For 8 crystals of space group P-6m2, I calculated the density, mean nearest-neighbour distance and shear modulus with PBE+D3(BJ) in the unnamed code. The results are in the table below.

```
crystal,density (g/cm³),mean nearest-neighbour distance (Å),shear modulus (GPa)
WMoTe4,9.024,2.720,41
GaInTeSe,5.456,2.611,15
ReW3Se8,9.612,2.531,39
WMoSe4,8.331,2.530,43
GaSe,5.050,2.459,19
WMoS4,6.500,2.404,47
CrMoS4,4.641,2.342,43
WMoO4,8.283,2.039,58
```

- There is a general tendency for the shear modulus to be lower where the mean nearest-neighbour distance is larger.
- This does not hold for WMoTe4 and GaSe. The mean nearest-neighbour distance of WMoTe4 is larger, at 2.720 Å against 2.459 Å, but its shear modulus is higher, at 41 GPa against 19 GPa.
- Down the group, the shear modulus becomes smaller at each step, as the series WMoO4 58 GPa, WMoS4 47 GPa, WMoSe4 43 GPa, WMoTe4 41 GPa shows.